### Formation energy, lattice parameter a and density of states near the Fermi level computed for crystals of the NiAs type

Below are formation energy, lattice parameter a and density of states near the Fermi level of 9 crystals of the NiAs type. All values were calculated in SIESTA with LDA.

| crystal | formation energy (eV/atom) | a (Å) | DOS within 0.2 eV of the Fermi level (states/eV per atom) |
|---|---|---|---|
| GaTe | -0.2148 | 4.019 | 0.269 |
| CuSn | 0.0167 | 4.077 | 0.313 |
| TiN | -2.3211 | 2.895 | 0.348 |
| GaAs | -0.0289 | 3.695 | 0.406 |
| PdSe | -0.2521 | 3.831 | 0.480 |
| NiAs | -0.2472 | 3.583 | 0.561 |
| TaS | -1.0659 | 3.209 | 0.583 |
| CoAs | -0.2757 | 3.499 | 0.639 |
| VS | -1.2478 | 3.106 | 0.676 |

Crystals with a larger lattice parameter a mostly have a higher formation energy. Compared with GaAs, GaTe has the larger lattice parameter a (4.019 Å against 3.695 Å), yet its formation energy of -0.2148 eV/atom is lower than the -0.0289 eV/atom of GaAs. The lattice parameter a is largest for CuSn (4.077 Å) and smallest for TiN (2.895 Å).